# Table of effective electron mass, volume per atom and band gap, crystals that contain magnesium

Calculated effective electron mass, volume per atom and band gap for 6 crystals that contain magnesium follow. Method: PBE, program: VASP 6.6.1.

```
crystal      structure  electron mass (mₑ)  volume per atom (Å³)  band gap (eV)
MgZnCd2S2O2       Amm2                0.17                 19.68            1.1
Mg6CdTe5Se2        R3m                0.17                 32.45            1.3
Mg2Pb3Se5       I4/mmm                0.21                 26.91            0.7
MgAl2N2F2        F-43m                0.27                 11.32            0.9
Mg2HfTiO6       P4/mmm                0.28                 12.47            0.6
Mg2Ti3O8        P6_3mc                2.27                 11.19            2.7
```

Crystals with a larger effective electron mass mostly have a smaller volume per atom. Mg2Pb3Se5 and MgZnCd2S2O2 go against this tendency. Mg2Pb3Se5 has the larger effective electron mass (0.21 mₑ against 0.17 mₑ), yet its volume per atom is larger: 26.91 Å³ against 19.68 Å³.